## Table of calculated band gaps: crystals that contain aluminium

Listed below are the band gaps of 9 crystals that contain aluminium, as calculated with LDA (VWN) in FLEUR MaX-R8.1. The crystal structures had previously been relaxed with r2SCAN+D3(BJ). The column of mean atomic masses is given by the formula of each crystal rather than by the calculations.

| crystal | structure | mean atomic mass (u) | band gap (eV) |
|---|---|---|---|
| Al2CdSnO6 | P-3m1 | 38 | 0.000 |
| NbAlAs2Cl2 | P2/m | 57 | 0.000 |
| Al4TeSeS2 | P3m1 | 47 | 0.483 |
| AlTe | R-3m | 77 | 0.930 |
| AlSe | C2/m | 53 | 1.109 |
| Al2SeS | P-3m1 | 41 | 1.155 |
| Al2SeS | R3m | 41 | 1.222 |
| AlInSe2 | Cm | 75 | 1.419 |
| AlCl3 | C2/m | 33 | 4.931 |

When the crystals are compared by band gap, no consistent pattern in the mean atomic mass emerges. These calculations leave open whether every crystal listed can actually be prepared. Some of them exist only on paper.